The table lists the defect formation energy and maximum shift of a host atom of 11 point defects in crystals that contain magnesium, calculated with PET-OMat-S in UPET.

| crystal | crystal structure | defect | defect formation energy (eV) | max. shift of a host atom (Å) |
|---|---|---|---|---|
| CaMgO4 | P2_1/c | Ca-on-Mg antisite, cell of 24 atoms | -0.5 | 0.2 |
| Mg2ZnCdTe4 | P3m1 | Li interstitial, cell of 33 atoms | -0.3 | 0.1 |
| Mg2Zn2HgTe5 | R3m | Mg interstitial, cell of 31 atoms | 0.5 | 1.9 |
| MgCu | P4mm | Cu vacancy (14-fold site), cell of 23 atoms | 0.8 | 0.1 |
| CaMg2 | P6_3/mmc | Mg vacancy (6-fold site), cell of 35 atoms | 0.8 | 0.0 |
| Mg3Cu8Pd | P-4m2 | Cu vacancy (12-fold site), cell of 23 atoms | 0.9 | 0.1 |
| Mg2Ge | antifluorite | Ge vacancy, cell of 23 atoms | 1.4 | 0.0 |
| MgZnCdS3 | P3m1 | H interstitial, cell of 25 atoms | 1.6 | 0.6 |
| Mg2Si | antifluorite | Si interstitial, cell of 25 atoms | 1.9 | 0.1 |
| MgZn2CdS4 | Amm2 | Cd vacancy, cell of 31 atoms | 3.8 | 0.1 |
| Mg2GeSnO6 | R3 | Mg vacancy (site 1 of 2), cell of 39 atoms | 8.4 | 0.2 |

The defect formation energy and the maximum shift of a host atom do not appear to be related in any clear way here. Of the crystals listed, the Mg vacancy in Mg2GeSnO6 has the highest defect formation energy, at 8.4 eV, and the Ca-on-Mg antisite in CaMgO4 the lowest, at -0.5 eV.

The defects are neutral, and their energies are given for atoms exchanged with the pure elements.